### Calculated defect formation energy, outward shift of the neighbours and maximum shift of a host atom of point defects in crystals that contain cadmium

The defect formation energy, outward shift of the neighbours and maximum shift of a host atom of 8 point defects in crystals that contain cadmium are given in the table below. None of these values is measured: each was calculated with PET-OMat-S in UPET.

| crystal | crystal structure | defect | defect formation energy (eV) | mean outward shift of neighbours (Å) | max. shift of a host atom (Å) |
|---|---|---|---|---|---|
| Mg6ZnCdO8 | P4/mmm | Mg vacancy (site 1 of 3), cell of 31 atoms | 6.95 | 0.17 | 0.22 |
| MgZnCd2O4 | Pm | Cd vacancy (site 2 of 2), cell of 31 atoms | 4.60 | 0.24 | 0.58 |
| In2CdS4 | spinel | Cd vacancy, cell of 27 atoms | 3.71 | 0.00 | 0.04 |
| Cd8TeSe7 | Cm | Cd vacancy (site 7 of 8), cell of 31 atoms | 3.03 | -0.10 | 0.21 |
| Cs2CdFeC6N6 | Fm-3m | Cs vacancy, cell of 31 atoms | 3.03 | 0.04 | 0.10 |
| Cd8TeSe3S4 | Pm | Se vacancy (site 1 of 3), cell of 31 atoms | 2.75 | -0.27 | 0.90 |
| CdSnPbTe3 | P3m1 | Te vacancy (next to 3 Pb and 3 Sn), cell of 23 atoms | 1.57 | -0.05 | 0.34 |
| MgZn3Cd2O6 | P3m1 | Mg-on-Zn antisite (site 2 of 3), cell of 36 atoms | -2.38 | -0.01 | 0.01 |

The defect formation energy ranges from -2.38 eV for the Mg-on-Zn antisite in MgZn3Cd2O6 up to 6.95 eV for the Mg vacancy in Mg6ZnCdO8. Crystals whose outward shift of the neighbours is larger mostly turn out to have a higher defect formation energy as well. The Mg-on-Zn antisite in MgZn3Cd2O6 goes against this. Its outward shift of the neighbours is larger than that of the Cd vacancy in Cd8TeSe7 (-0.01 Å against -0.10 Å), yet its defect formation energy is lower (-2.38 eV against 3.03 eV).